For 16 point defects in crystals that contain sulfur, the substitution energy and change in volume per atom were calculated with SevenNet-l3i5+D3(BJ) using SevenNet, and the results are given below.

| crystal | crystal structure | defect | substitution energy (eV) | change in volume (%) |
|---|---|---|---|---|
| Mo2TeS3 | P3m1 | Se-doped, cell of 24 atoms | −0.99 | −0.9 |
| Sb4AsPS4 | Cm | Cl-doped, cell of 30 atoms | −0.47 | 1.2 |
| WS2 | P6_3/mmc | Er-doped, cell of 24 atoms | −0.43 | 2.9 |
| CdHgS2 | P-4m2 | Zn-doped, cell of 32 atoms | −0.31 | −1.7 |
| Ag3SbS3 | R3c | Pb-doped, cell of 28 atoms | −0.21 | −0.9 |
| Ga8Se5S3 | Cm | Cl-doped, cell of 32 atoms | 0.00 | 0.8 |
| PtSn2S6 | P-3m1 | Cl-doped, cell of 36 atoms | 0.16 | 0.7 |
| Cu2ZnSnS4 | I-42m | Co-doped, cell of 32 atoms | 0.40 | 0.1 |
| WMo3Se4S4 | R3m | P-doped, cell of 24 atoms | 0.55 | −0.5 |
| WMoSe2S2 | P-6m2 | Te-doped, cell of 24 atoms | 0.91 | 1.4 |
| WMoTeS3 | P3m1 | Re-doped, cell of 24 atoms | 0.94 | 0.0 |
| CuInS2 | P-4m2 | P-doped, cell of 32 atoms | 1.08 | 0.1 |
| Ga4Se3S | P3m1 | Fe-doped, cell of 48 atoms | 1.09 | −0.3 |
| Cu3PS4 | Pmn2_1 | Te-doped, cell of 32 atoms | 1.14 | 2.5 |
| Sn2Se3S | P3m1 | P-doped, cell of 24 atoms | 1.47 | −1.6 |
| ZrHfSeS3 | P3m1 | Bi-doped, cell of 24 atoms | 2.77 | 0.3 |

Across the table, knowing the substitution energy of a crystal says little about its change in volume per atom. The 6 crystals that contain selenium have a mean substitution energy of 1.13 eV, the others a mean of 0.13 eV.

The energies listed are for neutral defects, where atoms are exchanged with the pure elements.